# Calculated mean nearest-neighbour distance, density and effective electron mass of crystals that contain scandium

This table gives calculated mean nearest-neighbour distance, density and effective electron mass for 13 crystals that contain scandium. The calculations used rSCAN and were run in VASP. As a quantity determined by the formula, the mean atomic mass is not among the calculated results.

```
crystal    structure  mean nearest-neighbour distance (Å)  mean atomic mass (u)  density (g/cm³)  electron mass (mₑ)
ScGaIn2N4         Pm                                2.039                    50             5.85                 0.2
ScInN2         P-4m2                                2.120                    47             5.20                 0.3
ScAlGa2N4         Pm                                1.930                    33             4.68                 0.3
ScAl2InN4       P3m1                                1.944                    34             4.43                 0.3
Ba2ScNbO6       Pmm2                                2.147                    51             5.99                 1.0
Sr2ScNbO6       Pmm2                                2.103                    41             5.08                 1.0
LaScO3          P3m1                                2.191                    46             5.57                 1.0
Sc2TeO2       I4/mmm                                2.335                    50             5.10                 1.5
ScNbO4          P2/c                                1.960                    34             4.73                 1.7
LuScTa2O8         P2                                1.964                    59             8.13                 1.8
Sc2Si2O7       Fd-3m                                1.841                    23             4.29                 1.8
LaScTa2O8         P2                                1.978                    56             7.29                 2.4
Sc2SO2        I4/mmm                                2.257                    31             3.65                 5.1
```

Within this set, the effective electron mass does not follow the mean nearest-neighbour distance in any recognizable way. Averaged over the 9 crystals that contain oxygen, the effective electron mass is 1.9 mₑ. The remaining crystals give a mean of 0.3 mₑ.